The following table presents calculated values of the formation energy, volume per atom, density and band gap for 16 crystals that contain aluminium. The calculations were performed in SIESTA with optB88-vdW. Whether each of these crystals can actually be prepared is not determined by calculations of this type, and several exist only on paper.

```
crystal            structure  formation energy (eV/atom)  volume per atom (Å³)  density (g/cm³)  band gap (eV)
TaAl2W3Mo2                C2                     -0.1358                15.919             12.8          0.000
YAlO3       cubic perovskite                     -3.6025                10.281              5.3          2.861
Al4CuPt                 I422                     -0.4590                16.098              6.3          0.000
Al3Sb2As               I-4m2                     -0.3568                28.329              3.9          0.965
GaAlP2                 P-4m2                     -0.5887                21.216              3.1          1.585
Al2GaSb2As              P3m1                     -0.2802                28.567              4.3          0.000
AlIn4Sb5                 R3m                     -0.1284                35.495              5.1          0.000
AlIn4As5                 R3m                     -0.3009                28.649              5.0          0.000
LaAlO3                I4/mcm                     -3.6679                11.184              6.4          3.552
ZnAl4CdO8              F-43m                     -2.8357                10.413              4.7          3.194
TaAlN2O                 Fmmm                     -1.3031                12.160              6.9          0.000
Al6AsP5                   Cm                     -0.7293                21.701              2.5          1.612
LuAlGa2S6                 R3                     -1.2069                20.379              4.3          1.010
Al7Sb3P4                 R3m                     -0.4635                25.066              3.2          0.443
AlIn4P5                  R3m                     -0.3073                25.732              4.1          0.702
AlB2N3                  Fmm2                     -1.3929                10.111              2.5          2.705
```

Among these crystals, the volume per atom is largest for AlIn4Sb5 (35.495 Å³) and smallest for AlB2N3 (10.111 Å³). The volume per atom and the formation energy tend to increase together: crystals with a larger volume per atom mostly show a higher formation energy. The tendency does not hold for Al7Sb3P4 and TaAl2W3Mo2. The volume per atom is 25.066 Å³ for Al7Sb3P4 and 15.919 Å³ for TaAl2W3Mo2, but the formation energy of Al7Sb3P4, -0.4635 eV/atom, is lower than the -0.1358 eV/atom of TaAl2W3Mo2. Separating the 4 crystals that contain antimony from the remainder gives mean values of the volume per atom of 29.364 Å³ and 16.987 Å³, respectively.